**Crystals of space group Cmmm: calculated maximum atomic spin moments**

This table contains 9 crystals of space group Cmmm. Their maximum atomic spin moments were computed in FLEUR MaX-R8.1 with PBE. The crystal structures had been relaxed with PBEsol before these calculations were made. Unlike the other columns, the mean atomic mass follows directly from the formula.

```
crystal   max. spin moment of an atom (μB)  mean atomic mass (u)
EuAg3Au2                               6.8                144.92
VFeNi6                                 3.0                 57.37
Fe7NiPt8                               3.0                125.64
Fe5Co4Ni                               2.8                 57.36
Fe2GeO                                 2.5                 50.08
Fe5Ni                                  2.4                 56.32
MnW                                    1.5                119.39
HfVO4                                  0.9                 48.90
MoSeO4                                 0.8                 39.82
```

A tendency is seen for the maximum atomic spin moment to rise with the mean atomic mass: a higher mean atomic mass mostly goes with a larger maximum atomic spin moment. Against the trend, a higher mean atomic mass is found for MnW than for Fe5Co4Ni (119.39 u and 57.36 u), whereas the maximum atomic spin moment of MnW is smaller: 1.5 μB, compared with 2.8 μB. Averaged over the 3 crystals that contain oxygen, the maximum atomic spin moment is 1.4 μB, while the remaining crystals average 3.2 μB.